# Volume per atom and elastic constant C44 of crystals that contain gallium

This file covers 11 crystals that contain gallium. Their volume per atom and elastic constant C44 are results of calculations with MACE-MPA-0+D3(BJ) in MACE 0.3.16, not measured values.

```
crystal             volume per atom (Å³)  C44 (GPa)
Ga2CdO4 (spinel)                    11.6      85.90
Lu2GaInO6 (P-6m2)                   12.8      84.50
Lu2GaInO6 (R3)                      12.3      70.31
LuGa3O6 (R3)                        10.6      68.37
GaIn5N6 (P3m1)                      15.1      49.47
ScGaO3 (P3m1)                       11.9      38.69
GaBiO3 (R32)                        13.1      31.09
Ga2GeS (I-42d)                      22.0      29.03
Al2GaInSe6 (P-6m2)                  24.1      21.65
Ga4Se3S (P3m1)                      24.2      12.61
Ga3In5Te8 (P3m1)                    32.8      10.36
```

The elastic constant C44 ranges from 10.36 GPa for Ga3In5Te8 to 85.90 GPa for Ga2CdO4. As a tendency, the elastic constant C44 is lower for crystals whose volume per atom is larger. Lu2GaInO6 (P-6m2) and LuGa3O6 run against the tendency: with a volume per atom of 12.8 Å³ against 10.6 Å³, Lu2GaInO6 (P-6m2) has the larger volume per atom, whereas its elastic constant C44, 84.50 GPa against 68.37 GPa, is higher. Separating the 3 crystals that contain lutetium from the others gives mean values of the elastic constant C44 of 74.39 GPa and 34.85 GPa, respectively.